## C-axis product of resistivity and mean free path and c-axis phonon-limited resistivity at 300 K across crystals of space group P4/mmm

We calculate the c-axis product of resistivity and mean free path and c-axis phonon-limited resistivity at 300 K of 10 crystals of space group P4/mmm with r2SCAN, using the unnamed plane-wave code, and collect the results below. Unlike the other columns, the mean atomic mass follows from the formula rather than from the calculations.

| crystal | c-axis product of resistivity and mean free path (×10⁻¹⁶ Ω m²) | mean atomic mass (u) | c-axis phonon-limited resistivity at 300 K (μΩ cm) |
|---|---|---|---|
| TaW2Mo3 | 8.689 | 139 | 5.37 |
| NiCu | 8.816 | 61 | 4.19 |
| TiAl2Ag | 10.053 | 52 | 28.76 |
| NiCu2Pt | 10.091 | 95 | 6.66 |
| TiAl2Co | 10.607 | 40 | 15.75 |
| In4AgAu | 11.360 | 127 | 8.98 |
| MgNbPt2 | 12.784 | 127 | 8.10 |
| Y3Zn2Ag | 16.519 | 84 | 58.04 |
| Y3Zn2Cu | 16.640 | 77 | 58.21 |
| Ti2GaMo | 17.091 | 65 | 36.06 |

The c-axis product of resistivity and mean free path ranges from 8.689 ×10⁻¹⁶ Ω m² for TaW2Mo3 up to 17.091 ×10⁻¹⁶ Ω m² for Ti2GaMo. The c-axis phonon-limited resistivity at 300 K and the c-axis product of resistivity and mean free path mostly increase together across the table. Compare TiAl2Ag and MgNbPt2. The c-axis phonon-limited resistivity at 300 K of TiAl2Ag is higher, 28.76 μΩ cm against 8.10 μΩ cm, yet its c-axis product of resistivity and mean free path of 10.053 ×10⁻¹⁶ Ω m² is smaller than the 12.784 ×10⁻¹⁶ Ω m² of MgNbPt2.